For this exercise we took 6 crystals of space group Pm that contain nitrogen and calculated their longitudinal speed of sound and Young's modulus with PET-OMat-S, using UPET. The results are in the table. We did not calculate the mean atomic mass. It came straight from the formula of each crystal. Calculations like these did not tell us whether all of these crystals can actually be made. Some of them exist only on paper.

| crystal | longitudinal speed of sound (km/s) | mean atomic mass (u) | Young's modulus (GPa) |
|---|---|---|---|
| HfTiCN | 6.961 | 63.09 | 393.43 |
| AlGaPN | 6.874 | 35.42 | 143.14 |
| AlGa2AsN2 | 5.596 | 44.89 | 119.98 |
| Al4AsP2N | 7.129 | 32.35 | 117.81 |
| AlGaAsN | 5.401 | 46.41 | 109.37 |
| AlGaSbN | 4.815 | 58.12 | 81.63 |

Next we compared the Young's modulus with the longitudinal speed of sound. Crystals with a higher Young's modulus mostly had a higher longitudinal speed of sound as well, though not in every case. The trend breaks for AlGaPN and Al4AsP2N. Although the Young's modulus of AlGaPN is higher (143.14 GPa, compared with 117.81 GPa for Al4AsP2N), the longitudinal speed of sound of AlGaPN is lower (6.874 km/s, compared with 7.129 km/s). We then looked at a series in which one element moved down its group while the rest stayed the same: AlGaPN 143.14 GPa, AlGaAsN 109.37 GPa, AlGaSbN 81.63 GPa. Here the Young's modulus fell each time.